Calculated with MACE-MPA-0 in MACE 0.3.16, the mean nearest-neighbour distance and density of 11 crystals of space group Cmmm are collected in the table below.

| crystal | mean nearest-neighbour distance (Å) | density (g/cm³) |
|---|---|---|
| Co3NiSi8 | 2.32 | 4.88 |
| Sr3Zr2TiO9 | 2.15 | 5.04 |
| TiSiGe2O8 | 1.85 | 5.11 |
| Ba2CaTi3O9 | 2.14 | 5.27 |
| GaIn3P4 | 2.64 | 5.57 |
| ZnCdO2 | 2.05 | 5.68 |
| BeAl2Ni3 | 2.37 | 5.97 |
| TiAl8Ir3 | 2.57 | 6.57 |
| MnFe4Co3 | 2.46 | 8.15 |
| Fe2Ni9Pd | 2.49 | 8.98 |
| NbW7 | 2.75 | 17.61 |

At 2.75 Å, the mean nearest-neighbour distance of NbW7 is the largest in the set. That of TiSiGe2O8, 1.85 Å, is the smallest. The mean nearest-neighbour distance and the density tend to rise together: crystals with a larger mean nearest-neighbour distance mostly show a higher density. The tendency does not hold for Co3NiSi8 and ZnCdO2. Of the two, Co3NiSi8 has the larger mean nearest-neighbour distance (2.32 Å against 2.05 Å), while its density is lower: 4.88 g/cm³ against 5.68 g/cm³.

Some of these crystals exist only on paper, and calculations like these do not tell whether all of them can be made.